### Mean nearest-neighbour distance, elastic constant C44 and formation energy of crystals that contain titanium

For 11 crystals that contain titanium, we collect here the mean nearest-neighbour distance, elastic constant C44 and formation energy as obtained from PET-OMat-S calculations carried out in UPET.

| crystal | structure | mean nearest-neighbour distance (Å) | C44 (GPa) | formation energy (eV/atom) |
|---|---|---|---|---|
| Ti2Cu2Ag | R3m | 2.7170 | 36 | 0.0992 |
| Ti2Al3 | R-3m | 2.8327 | 6 | −0.1847 |
| Ti3CrMoN5 | I4mm | 2.0793 | 52 | −1.2009 |
| TiVSi | P4/nmm | 2.4830 | 44 | −0.4042 |
| Ti2TaAl11Ni2 | P4mm | 2.7056 | 67 | −0.3337 |
| TiTaNb2N4 | P4/mmm | 2.1688 | 51 | −1.1192 |
| TiNb3Al2Cu6 | P-3m1 | 2.6296 | 33 | −0.0342 |
| MgTiSe3 | R-3 | 2.5533 | 22 | −1.0695 |
| Zr2Ti5C3N4 | R3m | 2.1782 | 165 | −1.3712 |
| Zr3TiN4 | Pm-3m | 2.2644 | 103 | −1.7622 |
| TiNbN2 | P3m1 | 1.9731 | 42 | −1.0843 |

The formation energy ranges from −1.7622 eV/atom for Zr3TiN4 to 0.0992 eV/atom for Ti2Cu2Ag. A larger mean nearest-neighbour distance generally goes along with a higher formation energy in this set. Among the departures from this tendency is Zr3TiN4. Its mean nearest-neighbour distance of 2.2644 Å exceeds the 1.9731 Å of TiNbN2, whereas its formation energy (−1.7622 eV/atom) is lower than the −1.0843 eV/atom found for TiNbN2. For the 5 entries that contain nitrogen, the mean formation energy comes to −1.3076 eV/atom. The other entries average −0.3212 eV/atom.